The following table holds calculated values of the mean nearest-neighbour distance, Fermi velocity and minimum optical phonon frequency for 6 crystals of space group P4/mmm. The calculations were done with PBE in CP2K 2026.2.

```
crystal  mean nearest-neighbour distance (Å)  mean Fermi velocity (×10⁵ m/s)  min. optical phonon at Γ (cm⁻¹)
TiAl2Ag                                 2.81                             4.5                              143
Ga2Ag                                   2.64                             9.7                               45
LiInSe                                  2.69                             6.8                              -34
TiVC2                                   2.11                             4.3                              280
ZrCoSi2                                 2.72                             3.8                              -67
HfNbCN                                  2.24                             7.8                              170
```

- Of all crystals listed, TiAl2Ag has the largest mean nearest-neighbour distance, at 2.81 Å, and TiVC2 the smallest, at 2.11 Å.
- A tendency can be seen for the minimum optical phonon frequency to be lower where the mean nearest-neighbour distance is larger.
- An exception is seen with TiAl2Ag and LiInSe: TiAl2Ag has the larger mean nearest-neighbour distance (2.81 Å against 2.69 Å), yet its minimum optical phonon frequency (143 cm⁻¹) is higher than that of LiInSe (-34 cm⁻¹).

In the phonon table, imaginary frequencies have been written as negative values. When one of these is found, the structure cannot be regarded as stable in its present form.